The following 10 crystals of space group I-4 are listed with their maximum zone-centre phonon frequency without LO shift, elastic constant C13 and shear modulus, as calculated in UPET 0.3.1 with PET-MAD-S 1.6.

```
crystal,"max. phonon at Γ, no LO shift (cm⁻¹)",C13 (GPa),shear modulus (GPa)
Li2AlInSe4,361.40,31,17.6
AlGaAg2Te4,294.43,38,16.8
MgCu2SnTe4,257.23,39,16.8
AlGaCu2Te4,296.42,42,23.5
CdAg2SiSe4,379.58,45,12.2
BeHgSn2As4,482.65,46,31.5
Cu2HgSiS4,457.80,64,25.5
GeSn5N8,755.41,91,50.4
HfSi4C5,824.15,149,117.5
Si5CN8,1001.00,200,175.3
```

The table shows a tendency toward a higher elastic constant C13 in crystals with a higher maximum zone-centre phonon frequency without LO shift. Compare Li2AlInSe4 and MgCu2SnTe4: maximum zone-centre phonon frequency without LO shift 361.40 cm⁻¹ against 257.23 cm⁻¹, elastic constant C13 31 GPa against 39 GPa. Here the higher maximum zone-centre phonon frequency without LO shift comes with an elastic constant C13 that is lower.

The 4 crystals that contain silicon have a mean elastic constant C13 of 114 GPa, the others one of 48 GPa. Si5CN8 has the highest elastic constant C13 in the table (200 GPa), Li2AlInSe4 the lowest (31 GPa).